### Calculated Fermi velocity and net spin moment per atom for crystals that contain zirconium

For 8 crystals that contain zirconium, the table gives the Fermi velocity and net spin moment per atom. These values come from calculations with PBE, carried out in FLEUR. For the structures themselves we relied on a previous relaxation with PBEsol. The mean atomic mass in the table is taken from the formula rather than from the calculations.

| crystal | mean Fermi velocity (×10⁵ m/s) | net moment per atom (μB) | mean atomic mass (u) |
|---|---|---|---|
| ZrCrSb2 (P-3m1) | 3.59 | 0.722 | 96.7 |
| ZrCrN2 (P4/mmm) | 5.86 | 0.706 | 42.8 |
| ZrCrN2 (P-3m1) | 3.25 | 0.577 | 42.8 |
| ZrCrCN (R3m) | 3.15 | 0.553 | 42.3 |
| ZrCoN2 (R-3m) | 2.79 | 0.243 | 44.5 |
| ZrVN2 (Imm2) | 2.00 | 0.174 | 42.5 |
| ZrVCN (P3m1) | 2.55 | 0.139 | 42.0 |
| ZrCoSb (half-Heusler) | 1.38 | 0.052 | 90.6 |

Of all the crystals listed, ZrCrSb2 has the largest net spin moment per atom (0.722 μB) and ZrCoSb the smallest (0.052 μB). As a rule, though not a strict one, the crystals with a larger net spin moment per atom are also those with a higher Fermi velocity. One exception is ZrCrSb2 compared with ZrCrN2 (P4/mmm). Although the net spin moment per atom of ZrCrSb2 is larger, at 0.722 μB against 0.706 μB, its Fermi velocity of 3.59 ×10⁵ m/s is lower than the 5.86 ×10⁵ m/s of ZrCrN2 (P4/mmm). Averaged over the 4 crystals that contain chromium, the net spin moment per atom comes to 0.639 μB. For the remaining crystals the mean is 0.152 μB.